# Crystals that contain tin: minimum direct gaps

Below are the minimum direct gaps of 10 crystals that contain tin. The calculations used WC as implemented in GPAW 26.7.0. Before the calculations, each structure was relaxed using rev-vdW-DF2. Unlike the other columns, the mean atomic mass is fixed by the formula alone.

<table>
<tr><th>crystal</th><th>mean atomic mass (u)</th><th>minimum direct gap (eV)</th></tr>
<tr><td>BaSnCl4 (R-3m)</td><td>66</td><td>3.7</td></tr>
<tr><td>CdSnCl4 (C2/m)</td><td>62</td><td>3.1</td></tr>
<tr><td>SnPbCl4 (C2/m)</td><td>78</td><td>2.6</td></tr>
<tr><td>GeSnCl4 (C2/m)</td><td>56</td><td>2.5</td></tr>
<tr><td>GeSnO2 (P4/nmm)</td><td>56</td><td>1.9</td></tr>
<tr><td>ZrSn4Se2S8 (P3m1)</td><td>65</td><td>1.0</td></tr>
<tr><td>Sn2SeS (Pmn2_1)</td><td>87</td><td>0.7</td></tr>
<tr><td>SnSe (Pnma)</td><td>99</td><td>0.7</td></tr>
<tr><td>GeSnS2 (P4/nmm)</td><td>64</td><td>0.4</td></tr>
<tr><td>TiSn4Se2S8 (P3m1)</td><td>62</td><td>0.3</td></tr>
</table>

BaSnCl4 has the largest minimum direct gap in the table, 3.7 eV, and TiSn4Se2S8 has the smallest minimum direct gap, 0.3 eV. Sorting the rows by mean atomic mass leaves the minimum direct gap without any recognisable pattern. With a mean atomic mass of 66 u for BaSnCl4 and 65 u for ZrSn4Se2S8, the two are close, yet their minimum direct gaps differ: 3.7 eV against 1.0 eV.